Table of crystals that contain magnesium: mean nearest-neighbour distance, shear modulus and bulk modulus

Below, the mean nearest-neighbour distance, shear modulus and bulk modulus of 16 crystals that contain magnesium are shown. These values were obtained from SevenNet-l3i5+D3(BJ) calculations in SevenNet.

| crystal | mean nearest-neighbour distance (Å) | shear modulus (GPa) | bulk modulus (GPa) |
|---|---|---|---|
| BaMgTeSe (R3m) | 2.97 | 18.1 | 44.2 |
| CaMg2Sb2 (P-3m1) | 2.91 | 20.4 | 43.6 |
| MgCdTe2 (I-42d) | 2.78 | 10.9 | 38.9 |
| Mg2SbI (R3m) | 2.72 | 8.4 | 29.3 |
| MgZnHgTe3 (C222) | 2.72 | 13.4 | 41.3 |
| Mg2ZnHgSe4 (Cm) | 2.53 | 14.4 | 50.2 |
| Mg2PBr (R3m) | 2.47 | 9.8 | 43.5 |
| MgZn3Se4 (Cm) | 2.47 | 17.4 | 59.0 |
| Mg7HgSe2S6 (Cm) | 2.46 | 15.9 | 55.8 |
| Mg7ZnTeSeS6 (Cm) | 2.44 | 16.1 | 55.9 |
| Mg2PCl (R3m) | 2.44 | 13.0 | 52.9 |
| SrMgO2 (P4/mmm) | 2.39 | 67.0 | 110.3 |
| MgCd4O5 (R3m) | 2.14 | 18.9 | 104.8 |
| Mg4ZnCdO6 (Pm) | 2.12 | 81.5 | 157.8 |
| Mg6Zn4CdHgO12 (P1) | 2.00 | 34.3 | 117.3 |
| MgZnSi2O6 (Pmc2_1) | 1.84 | 130.1 | 256.2 |

At the top of the range in shear modulus stands MgZnSi2O6, with 130.1 GPa. At the bottom stands Mg2SbI, with 8.4 GPa. A tendency is seen between bulk modulus and shear modulus. Where the bulk modulus is higher, the shear modulus is mostly higher too.

Mg7HgSe2S6 is an exception. Its bulk modulus is higher than that of CaMg2Sb2 (55.8 GPa against 43.6 GPa). Yet its shear modulus, 15.9 GPa, is lower than that of CaMg2Sb2, 20.4 GPa. Mg7ZnTeSeS6 and BaMgTeSe form a further exception. Bulk modulus: 55.9 GPa for Mg7ZnTeSeS6, 44.2 GPa for BaMgTeSe. So the higher bulk modulus belongs to Mg7ZnTeSeS6. Shear modulus: 16.1 GPa for Mg7ZnTeSeS6, 18.1 GPa for BaMgTeSe. Against the tendency, the shear modulus of Mg7ZnTeSeS6 is lower. The crystals that contain oxygen number 5. A mean shear modulus of 66.4 GPa is found for them, against 14.3 GPa for the rest.